For this exercise we calculated the band gap, mean nearest-neighbour distance and maximum zone-centre phonon frequency without LO shift of 12 crystals that contain oxygen with revPBE, using SIESTA, and collected the results in the table.

| crystal | structure | band gap (eV) | mean nearest-neighbour distance (Å) | max. phonon at Γ, no LO shift (cm⁻¹) |
|---|---|---|---|---|
| ScAlCu2O4 | P-3m1 | 1.69 | 1.9256 | 723 |
| HfNb2O6 | C222 | 0.00 | 1.9258 | 865 |
| MnAs2O6 | P-31m | 0.50 | 1.9333 | 655 |
| Ga2O3 | R-3c | 2.08 | 1.9731 | 629 |
| TiWO4 | Cmmm | 0.00 | 1.9985 | 639 |
| Hf3NbO8 | I-42m | 0.00 | 2.0510 | 681 |
| ScAlAg2O4 | P-3m1 | 1.50 | 2.0743 | 677 |
| LiRhO2 | Fd-3m | 1.31 | 2.1274 | 502 |
| In2O3 | R-3c | 0.71 | 2.1855 | 542 |
| BaSnO3 | cubic perovskite | 0.00 | 2.2872 | 566 |
| Ca3SnO | Pm-3m | 0.00 | 2.6463 | 275 |
| Ca3PbO | Pm-3m | 0.00 | 2.6618 | 263 |

No crystal in the table exceeds HfNb2O6 in maximum zone-centre phonon frequency without LO shift (865 cm⁻¹), and none falls below Ca3PbO (263 cm⁻¹). In most cases, the crystal with the larger mean nearest-neighbour distance has the lower maximum zone-centre phonon frequency without LO shift. The tendency does not hold for ScAlAg2O4 and Ga2O3. The mean nearest-neighbour distance of ScAlAg2O4 is larger, 2.0743 Å against 1.9731 Å, but its maximum zone-centre phonon frequency without LO shift, 677 cm⁻¹, is higher than that of Ga2O3, 629 cm⁻¹.

Band gaps from revPBE tend to come out smaller than measured values.